The volume per atom and formation energy in this table belong to 12 crystals that contain calcium and result from calculations with MACE-MPA-0 in MACE. The mean atomic mass is not a result of the calculations. It follows directly from the formula.

```
crystal,volume per atom (Å³),formation energy (eV/atom),mean atomic mass (u)
CaZnS2 (Pmmn),19.976,-1.275,42
Ca2MgOsO6 (Fm-3m),12.121,-2.295,39
Ca5ZnO6 (Amm2),15.921,-2.744,30
CaZn5CdNi5 (P3m1),15.029,-0.125,64
CaZnCdS3 (P3m1),25.933,-1.053,52
CaGeH2O4 (I-42d),10.651,-1.989,22
CaCu2O3 (Pmmn),12.801,-1.501,36
Ca2Ti2S5O (Fmm2),18.894,-1.779,35
BaCaGa4 (Pmmm),26.327,-0.471,76
CaSb2 (Cmcm),28.852,-0.615,95
BaCa3O (Pm-3m),30.052,-0.851,55
SrCaZrSnO6 (P4/mmm),14.156,-2.783,43
```

As the volume per atom rises, the mean atomic mass tends to rise too. CaZnS2 does not fit this tendency: its volume per atom is larger than that of CaZn5CdNi5 (19.976 Å³ against 15.029 Å³), yet its mean atomic mass is lower, 42 u against 64 u. Ca5ZnO6 and Ca2MgOsO6 also break the trend: Ca5ZnO6 has the larger volume per atom (15.921 Å³ against 12.121 Å³), yet its mean atomic mass is lower (30 u against 39 u). The volume per atom is largest for BaCa3O, at 30.052 Å³, and smallest for CaGeH2O4, at 10.651 Å³. The mean volume per atom is 16.371 Å³ for the 7 crystals that contain oxygen and 23.223 Å³ for the rest.